**Volume per atom, bulk modulus and Young's modulus of crystals of space group Imm2 that contain oxygen**

For 15 crystals of space group Imm2 that contain oxygen, the table gives the volume per atom, bulk modulus and Young's modulus. These are calculated values, obtained with SevenNet-l3i5 in SevenNet.

```
crystal	volume per atom (Å³)	bulk modulus (GPa)	Young's modulus (GPa)
Si3SnO8	9.120	239.49	350
LiNbSO	16.095	51.93	52
Hf2SiSnO8	11.483	202.31	242
SrCaHf2O6	13.503	159.40	219
SiGeSnPbO8	11.085	178.18	229
Al4AgAu3O8	11.530	166.45	168
Al4Ag3AuO8	11.463	157.39	152
Zn3Sn2O5	15.034	72.51	26
Mg2Hg3O5	15.886	91.22	56
HfWGeSnO8	11.862	198.91	192
SrCaZr2O6	13.962	150.27	186
YGaCu2O4	13.461	127.22	111
YNbO4	22.633	94.66	49
TiSiGeSnO8	10.209	213.81	293
Hf2Si4SnPbO16	10.425	204.00	278
```

On the whole, the bulk modulus is lower where the volume per atom is larger, although this is a tendency and not a strict rule. HfWGeSnO8 and Al4Ag3AuO8 go against this. Although HfWGeSnO8 has the larger volume per atom of the two (11.862 Å³ and 11.463 Å³), its bulk modulus of 198.91 GPa is higher than the 157.39 GPa of Al4Ag3AuO8. The 5 crystals that contain silicon have a mean volume per atom of 10.464 Å³, the others one of 14.543 Å³.